A table of point defects in crystals that contain titanium with their density of states near the Fermi level and distance to the site's neighbours

The table covers 17 point defects in crystals that contain titanium. Its columns give the density of states near the Fermi level and distance to the site's neighbours, computed with r2SCAN in VASP.

| crystal | crystal structure | defect | DOS within 0.4 eV of the Fermi level (states/eV per atom) | mean distance to neighbours (Å) |
|---|---|---|---|---|
| TiRuO4 | P-42_1m | 6.25% N | 0.483 | 2.0606 |
| Ti2N | P4_2/mnm | C-doped, cell of 24 atoms | 0.478 | 2.1019 |
| Ti3WC4 | R-3m | 16.7% V | 0.322 | 2.1170 |
| Ti3N2 | R-3c | 12.5% C | 0.530 | 2.1179 |
| TiNbAlC | P-6m2 | 12.5% N | 0.341 | 2.1387 |
| TiNbC2 | R-3m | Mo-doped, cell of 28 atoms | 0.320 | 2.2019 |
| TiTaC2 | P4/mmm | Nb-doped, cell of 32 atoms | 0.283 | 2.2143 |
| TiN | rock salt | O-doped, cell of 32 atoms | 0.399 | 2.2232 |
| Ti2C | Fd-3m | 6.25% S | 0.559 | 2.3014 |
| Ti2NbCN2 | Imm2 | 25% P | 0.332 | 2.4215 |
| TiNbCN | R3m | 25% Cl | 0.410 | 2.4348 |
| TiS2 | – | 6.25% Ta, sheet | 0.307 | 2.4425 |
| ZrHfTiN3 | Imm2 | S-doped, cell of 30 atoms | 0.387 | 2.4610 |
| Ti2TaNbRu4 | R-3m | Zr-doped, cell of 32 atoms | 0.941 | 2.7395 |
| TiGe2 | Fddd | 8.33% Hf | 0.363 | 2.8284 |
| Ti2CuSb3 | P-4m2 | Sn-doped, cell of 24 atoms | 0.685 | 2.9093 |
| TiAg | P4/nmm | 6.25% In | 0.511 | 2.9494 |

The highest density of states near the Fermi level belongs to Zr-doped Ti2TaNbRu4, with 0.941 states/eV per atom. The lowest density of states near the Fermi level belongs to Nb-doped TiTaC2, with 0.283 states/eV per atom. Do not look for a pattern between density of states near the Fermi level and distance to the site's neighbours here. The table shows none.